For 9 crystals of the Cu3Au type, we calculate the volume per atom and Fermi velocity with revTPSS, running the calculations in VASP, and collect the results in the table below. The formula alone fixes the mean atomic mass, so this column is not a computed result.

\begin{tabular}{lrrr}
\hline
crystal & volume per atom (Å³) & mean Fermi velocity (×10⁵ m/s) & mean atomic mass (u) \\
\hline
MnPt3 & 14.568 & 4.2 & 160.04 \\
InAg3 & 17.708 & 12.5 & 109.61 \\
Fe3Sn & 13.321 & 3.3 & 71.56 \\
Fe3Ge & 11.527 & 2.8 & 60.04 \\
GaFe3 & 11.693 & 3.0 & 59.31 \\
Ni3Si & 10.309 & 1.7 & 51.04 \\
Fe3Si & 11.030 & 2.7 & 48.91 \\
Al3Rh & 14.231 & 6.1 & 45.96 \\
ZrAl3 & 16.944 & 7.5 & 43.04 \\
\hline
\end{tabular}

Crystals with a higher Fermi velocity mostly have a larger volume per atom as well. With a Fermi velocity of 6.1 ×10⁵ m/s, Al3Rh outranks MnPt3 at 4.2 ×10⁵ m/s. Its volume per atom, however, comes out smaller: 14.231 Å³ for Al3Rh against 14.568 Å³ for MnPt3.